### Crystals that contain tungsten: calculated minimum optical phonon frequency, elastic constant C11 and Fermi velocity

The table below lists the minimum optical phonon frequency, elastic constant C11 and Fermi velocity of 11 crystals that contain tungsten. All values were calculated with PBEsol in GPAW.

| crystal | structure | min. optical phonon at Γ (cm⁻¹) | C11 (GPa) | mean Fermi velocity (×10⁵ m/s) |
|---|---|---|---|---|
| WB2 | P6/mmm | 219 | 627.7 | 7.44 |
| TiAlWMo | P4mm | 178 | 312.3 | 2.91 |
| TaNbW2 | F-43m | 163 | 397.4 | 7.13 |
| RhW | WC type | 144 | 447.8 | 4.93 |
| TaWC | P3m1 | 144 | 542.2 | 6.77 |
| TaWSiC | P3m1 | 135 | 360.6 | 3.31 |
| TiTaAlW | P4mm | 132 | 274.2 | 2.86 |
| ZrWC | P3m1 | 132 | 396.2 | 2.09 |
| PtWMo2 | P4/mmm | 127 | 400.5 | 6.01 |
| TiIrWMo | F-43m | 126 | 438.5 | 3.62 |
| RuW | WC type | 122 | 506.6 | 5.13 |

A tendency was apparent for the elastic constant C11 to be higher in crystals whose Fermi velocity was higher. A comparison of TaNbW2 and RhW gave a contrary result: TaNbW2 had a higher Fermi velocity (7.13 ×10⁵ m/s, against 4.93 ×10⁵ m/s for RhW), but its elastic constant C11 was lower (397.4 GPa, against 447.8 GPa).